Crystals that contain nitrogen: calculated mean nearest-neighbour distance, longitudinal speed of sound, maximum zone-centre phonon frequency without LO shift and shear modulus

The following table gives the mean nearest-neighbour distance, longitudinal speed of sound, maximum zone-centre phonon frequency without LO shift and shear modulus for 13 crystals that contain nitrogen. These values come from MACE-MPA-0 calculations carried out in MACE 0.3.16.

| crystal | structure | mean nearest-neighbour distance (Å) | longitudinal speed of sound (km/s) | max. phonon at Γ, no LO shift (cm⁻¹) | shear modulus (GPa) |
|---|---|---|---|---|---|
| TaNb3N4 | Pmm2 | 2.21 | 7.48 | 516.4 | 151.76 |
| Ga3AlN4 | R-3m | 2.10 | 7.61 | 674.6 | 122.21 |
| Nb2Mo4N3 | C2/m | 2.10 | 6.40 | 487.5 | 69.89 |
| Hf6CN5 | C2/m | 2.25 | 5.94 | 539.1 | 150.89 |
| In5P3N2 | R3m | 2.34 | 4.73 | 505.0 | 30.30 |
| In6As3P2N | P3m1 | 2.51 | 4.18 | 513.5 | 22.49 |
| Cr4MoN5 | R-3m | 2.07 | 5.82 | 459.6 | 50.71 |
| Sc2AlN3 | Cm | 2.02 | 8.01 | 643.8 | 64.00 |
| WMo2N3 | C2/m | 2.17 | 7.88 | 633.1 | 218.21 |
| HfIn3N4 | Pm-3m | 2.35 | 5.22 | 399.7 | 69.82 |
| AlWN2 | P3m1 | 1.90 | 6.06 | 654.9 | 73.50 |
| HfCrCN | P4/mmm | 2.17 | 6.63 | 593.7 | 157.83 |
| TaNbN | Cm | 2.16 | 5.92 | 585.0 | 98.57 |

The highest maximum zone-centre phonon frequency without LO shift in the set belongs to Ga3AlN4, at 674.6 cm⁻¹, while HfIn3N4 has the lowest maximum zone-centre phonon frequency without LO shift, at 399.7 cm⁻¹. Crystals with a higher longitudinal speed of sound tend to have a higher maximum zone-centre phonon frequency without LO shift as well. Compared with AlWN2, TaNb3N4 has a higher longitudinal speed of sound (7.48 km/s against 6.06 km/s) but a lower maximum zone-centre phonon frequency without LO shift (516.4 cm⁻¹ against 654.9 cm⁻¹), contrary to the trend. A second exception is found for Nb2Mo4N3 and TaNbN. Nb2Mo4N3 has the higher longitudinal speed of sound of the two (6.40 km/s against 5.92 km/s), yet its maximum zone-centre phonon frequency without LO shift is lower than that of TaNbN (487.5 cm⁻¹ against 585.0 cm⁻¹). The longitudinal speed of sound of TaNb3N4 (7.48 km/s) is close to that of Ga3AlN4 (7.61 km/s), whereas their maximum zone-centre phonon frequency without LO shift differs clearly, 516.4 cm⁻¹ compared with 674.6 cm⁻¹.